In this example we computed the elastic constant C33, shear modulus and elastic constant C11 of 6 crystals that contain aluminium. Every calculation used MACE-MPA-0 and was run in MACE 0.3.16.

```
crystal     structure  C33 (GPa)  shear modulus (GPa)  C11 (GPa)
TiAlRh           P3m1        228                   31        156
AlCuAg2          P3m1        161                   32        123
Al5B2As5P2        R3m        168                   35        130
AlInNi2        P4/mmm        166                   47        234
Al2Ru          I4/mmm        322                  114        273
Sc2AlInN4      I4/mmm        352                  130        338
```

As a rule, a higher shear modulus went along with a higher elastic constant C11 in this table. The rule was a tendency, and it had exceptions. The trend breaks for AlCuAg2 and TiAlRh. Although the shear modulus of AlCuAg2 is higher (32 GPa, compared with 31 GPa for TiAlRh), the elastic constant C11 of AlCuAg2 is lower (123 GPa, compared with 156 GPa). Of all the crystals, Sc2AlInN4 had the highest shear modulus (130 GPa), while TiAlRh had the lowest (31 GPa).